**Computed band gaps for crystals that contain zinc**

Below are band gaps of 7 crystals that contain zinc. The values come from DSH calculations run in the unnamed plane-wave code. Before this step, each structure was relaxed with HSE06. Mean atomic mass follows directly from composition and needs no calculation.

```
crystal    structure  mean atomic mass (u)  band gap (eV)
Mg3ZnC4N8       R-3m                    19            5.4
MgZnC2N4        P2/m                    21            4.8
MgZn3C4N8       R-3m                    24            4.6
ZnCN2           R-3m                    26            4.5
ZnS              R3m                    49            3.9
ZnSe             R3m                    72            2.9
ZnTe             R3m                    96            2.6
```

Band gap is largest for Mg3ZnC4N8, at 5.4 eV, and smallest for ZnTe, at 2.6 eV. Ordering by band gap and ordering by mean atomic mass give opposite sequences. Averaged over the 4 crystals that contain carbon, band gap is 4.8 eV. Over the remaining crystals it is 3.1 eV. Replacing one element by the next heavier one in its group lowers band gap each time: ZnS 3.9 eV, ZnSe 2.9 eV, ZnTe 2.6 eV.